**Elastic constant C44, shear modulus and formation energy of crystals that contain arsenic**

I calculated the elastic constant C44, shear modulus and formation energy of 18 crystals that contain arsenic with MACE-MPA-0, using MACE, and the table lists the results.

```
crystal              C44 (GPa)  shear modulus (GPa)  formation energy (eV/atom)
InB4Sb4As (R3m)            4.2                14.55                      0.3182
In6AsP2N3 (P3m1)          20.2                26.94                      0.0533
Al2GaSbAs2N2 (P3m1)       11.4                13.22                     -0.1752
AlAs (rock salt)          30.6                38.17                     -0.2163
In6SbAs4P (R3)            19.4                21.49                     -0.2223
In3As2P (I-4m2)           33.1                23.10                     -0.2406
Ga2InAs2P (I-4m2)         41.5                30.51                     -0.3112
AlGa2SbAs2 (I-4m2)        42.5                29.12                     -0.3127
Al3Ga3As4N2 (P3m1)        31.9                27.25                     -0.3161
Al4SbAs3 (P-43m)          43.2                30.45                     -0.3796
GaAl3As4 (P3m1)           27.7                33.61                     -0.4537
AlGa2AsP2 (I-4m2)         54.4                41.58                     -0.4677
Na2SnBiAsS6 (P3)           4.0                 9.78                     -0.5517
EuCd2SbAs (P-3m1)         12.7                16.69                     -0.5618
SrMnCoAs2 (I-4m2)         34.9                30.49                     -0.6094
Nb2BAs (P6_3/mmc)        142.4               106.60                     -0.6760
Ca4As2Se (P-6m2)          11.4                12.40                     -1.1537
TaPbAsO6 (P312)           30.9                41.75                     -2.0411
```

- I see a general tendency for the elastic constant C44 to be higher in crystals whose shear modulus is higher.
- The elastic constant C44 of TaPbAsO6 is lower than that of Al4SbAs3 (30.9 GPa against 43.2 GPa), even though TaPbAsO6 has the higher shear modulus (41.75 GPa against 30.45 GPa).
- Another case that does not fit is AlAs compared with AlGa2SbAs2. With 38.17 GPa against 29.12 GPa, AlAs has the higher shear modulus, and still its elastic constant C44 of 30.6 GPa is lower than the 42.5 GPa I obtain for AlGa2SbAs2.
- Of the crystals listed, Nb2BAs has the highest elastic constant C44, 142.4 GPa, and Na2SnBiAsS6 the lowest, 4.0 GPa.